Computed lattice parameter a and density for a set of crystals of the WC type

The following table collects lattice parameter a and density for 9 crystals of the WC type. These are calculated values, obtained with EAM using LAMMPS 22 Jul 2025. The column with the mean atomic mass is not calculated. Its values follow from the formula of each crystal.

| crystal | a (Å) | density (g/cm³) | mean atomic mass (u) |
|---|---|---|---|
| ZrAl | 3.1210 | 4.7 | 59.1 |
| ZrTi | 3.0945 | 5.7 | 69.5 |
| TiAu | 2.9359 | 11.4 | 122.4 |
| TiTa | 2.9117 | 10.7 | 114.4 |
| AgAu | 2.8494 | 15.0 | 152.4 |
| AuPd | 2.8165 | 15.8 | 151.7 |
| TiNi | 2.7954 | 6.1 | 53.3 |
| TaCo | 2.7480 | 14.3 | 119.9 |
| NiPt | 2.6462 | 16.8 | 126.9 |

There is a tendency in the table for the lattice parameter a to be smaller where the density is higher. An exception is TiAu. Its density (11.4 g/cm³) is higher than that of TiNi (6.1 g/cm³), while its lattice parameter a (2.9359 Å) is larger than that of TiNi (2.7954 Å).